**Crystals that contain aluminium: minimum optical phonon frequency, Young's modulus and elastic constant C44**

Computed with SevenNet-0 (SevenNet 0.13.0): minimum optical phonon frequency, Young's modulus and elastic constant C44 for 15 crystals that contain aluminium.

| crystal | structure | min. optical phonon at Γ (cm⁻¹) | Young's modulus (GPa) | C44 (GPa) |
|---|---|---|---|---|
| Al6Co2NiRu3 | P-3m1 | 77.2 | 144.19 | 44.78 |
| Al2CuIr | P4/mmm | 17.8 | 59.55 | 39.83 |
| ZrAl8Co4 | I4/mmm | 87.6 | 127.00 | 35.40 |
| AlInPd | half-Heusler | 140.3 | 36.89 | 12.58 |
| Hf5AlSiC3 | R3m | 41.2 | 185.60 | 75.68 |
| V4AlSe8 | F-43m | 67.8 | 70.38 | 30.73 |
| Ca2TaAlO6 | Fm-3m | -189.7 | 244.49 | 95.82 |
| YZr3HfAlN2 | P3m1 | 41.0 | 112.35 | 34.18 |
| Al2CoCu | Heusler | 102.0 | 64.32 | 40.86 |
| ScAlCu2O4 | P-3m1 | 58.6 | 133.91 | 25.12 |
| SrLaTiAlO6 | F-43m | -129.3 | 249.72 | 108.72 |
| AlGaIn2S6 | P-6m2 | -66.0 | 53.88 | 30.45 |
| AlAgO2 | R-3m | 88.7 | 137.82 | 15.08 |
| ScZnAlO4 | R3m | 107.6 | 168.60 | 59.65 |
| ScAl2InO6 | P-3m1 | 107.1 | 221.92 | 111.58 |

Here the elastic constant C44 and the minimum optical phonon frequency look unrelated. Where the table lists a negative frequency, read it as imaginary. The structure is then not stable in this form. Some of these crystals exist only on paper, and calculations of this kind can't show which of them can be made.